Gap between filled and empty levels and maximum atomic spin moment for a set of point defects in crystals that contain indium

The following table gathers calculated gap between filled and empty levels and maximum atomic spin moment for 6 point defects in crystals that contain indium. The calculations were performed in SIESTA 5.4.2 at the PBEsol level. The calculations start from structures that had been relaxed with r2SCAN.

```
crystal,crystal structure,defect,gap between filled and empty levels (eV),max. spin moment of an atom (μB)
InN,wurtzite,"Na-doped, cell of 48 atoms",0.000,0.36
In2Si2O7,Fd-3m,"Zn-doped, cell of 44 atoms",0.000,0.09
InS,Pnnm,"Mn-doped, cell of 32 atoms",0.269,3.98
InCl3,–,"Ti-doped, sheet, cell of 32 atoms",0.146,0.88
InTe,–,"Sb-doped, sheet, cell of 36 atoms",0.089,0.39
InCuSe2,I-42d,"W-doped, cell of 40 atoms",0.000,0.76
```

The maximum atomic spin moment and the gap between filled and empty levels broadly rise together: where the one is larger, the other is usually larger as well. Compare W-doped InCuSe2 with Sb-doped InTe: the maximum atomic spin moment is larger for W-doped InCuSe2 (0.76 μB, against 0.39 μB), whereas the gap between filled and empty levels is smaller (0.000 eV, against 0.089 eV).